# Crystals of space group Im-3m, calculated density and lattice parameter a

Listed are 11 crystals of space group Im-3m with their density and lattice parameter a, as calculated with MEAM in LAMMPS. Mean atomic masses are taken from the formulas, not from the calculations.

| crystal | density (g/cm³) | a (Å) | mean atomic mass (u) |
|---|---|---|---|
| Li3Mg5 | 1.4 | 6.9653 | 17.79 |
| Li7Mg | 0.7 | 6.9185 | 9.11 |
| Al4Co3Ni | 6.1 | 5.7255 | 42.93 |
| Mn3Ni5 | 8.3 | 5.6849 | 57.28 |
| Fe5Ni3 | 8.1 | 5.7101 | 56.91 |
| Fe7Co | 8.0 | 5.7138 | 56.23 |
| Mn3Co5 | 8.5 | 5.6516 | 57.43 |
| Mn3Fe5 | 7.7 | 5.7588 | 55.50 |
| LiMg7 | 1.6 | 7.1091 | 22.13 |
| Fe4Co3Ni | 8.2 | 5.7045 | 57.36 |
| Al4CoNi3 | 6.0 | 5.7513 | 42.87 |

Where the density is higher, the lattice parameter a is mostly smaller. An exception: the density of LiMg7 is higher than that of Li7Mg (1.6 g/cm³ against 0.7 g/cm³), whereas its lattice parameter a is larger (7.1091 Å against 6.9185 Å). The lattice parameter a ranges from 5.6516 Å for Mn3Co5 to 7.1091 Å for LiMg7.